Here are the electron affinity, ionisation energy and band gap of 6 films with (100) faces. None of these values is taken from experiment: each comes from my own TPSS calculation in VASP. I took the crystal structures from earlier relaxations with PBE.

\begin{tabular}{lrrrrr}
\hline
crystal & crystal structure & film & electron affinity (eV) & ionisation energy (eV) & band gap (eV) \\
\hline
ZnCd2Se3(100) & I-4m2 & 8.5 Å & 4.133 & 5.72 & 1.59 \\
Cd5TeSe4(100) & I-4m2 & 4.5 Å & 3.712 & 5.52 & 1.81 \\
In5As2P3(100) & I-4m2 & 6.4 Å & 4.427 & 5.01 & 0.58 \\
SiGe2(100) & Pmn2\_1 & 6.0 Å, H-capped & 3.170 & 4.76 & 1.59 \\
SiGe(100) & Pmma & 15.8 Å, H-capped & 3.658 & 4.52 & 0.86 \\
SrSnN2(100) & P4/nmm & 4.0 Å & 2.901 & 3.42 & 0.52 \\
\hline
\end{tabular}

Among these crystals, the band gap of Cd5TeSe4(100) is largest, at 1.81 eV, while that of SrSnN2(100) is smallest, at 0.52 eV. Crystals with a larger band gap mostly have a higher ionisation energy as well. The tendency does not hold for Cd5TeSe4(100) and ZnCd2Se3(100): although the band gap of Cd5TeSe4(100) (1.81 eV) is larger than that of ZnCd2Se3(100) (1.59 eV), the ionisation energy of Cd5TeSe4(100) (5.52 eV) is lower than that of ZnCd2Se3(100) (5.72 eV).